The table below gives the density and mean nearest-neighbour distance of 12 crystals of space group P4/mmm. I calculated all values with SevenNet-0 in SevenNet.

<table>
<tr><th>crystal</th><th>density (g/cm³)</th><th>mean nearest-neighbour distance (Å)</th></tr>
<tr><td>Ti2SnPbS6</td><td>4.825</td><td>2.55</td></tr>
<tr><td>Y3InPN3</td><td>5.608</td><td>2.50</td></tr>
<tr><td>TiTaP2</td><td>7.742</td><td>2.49</td></tr>
<tr><td>Mn2FeCo9</td><td>8.893</td><td>2.46</td></tr>
<tr><td>Sc3InN4</td><td>5.368</td><td>2.26</td></tr>
<tr><td>HfTaN2</td><td>14.331</td><td>2.24</td></tr>
<tr><td>BaZr3O6</td><td>5.770</td><td>2.24</td></tr>
<tr><td>HfSnPb2O6</td><td>9.456</td><td>2.23</td></tr>
<tr><td>Ba2RuPbO6</td><td>7.373</td><td>2.23</td></tr>
<tr><td>Sr2TiBiO6</td><td>6.058</td><td>2.19</td></tr>
<tr><td>Sr2TiTaO6</td><td>6.411</td><td>2.17</td></tr>
<tr><td>SrFeNO2</td><td>5.258</td><td>2.08</td></tr>
</table>

The density does not follow the mean nearest-neighbour distance in any evident way here. With a mean nearest-neighbour distance of 2.24 Å, HfTaN2 is close to HfSnPb2O6 at 2.23 Å. Their densities, 14.331 g/cm³ and 9.456 g/cm³, are clearly different.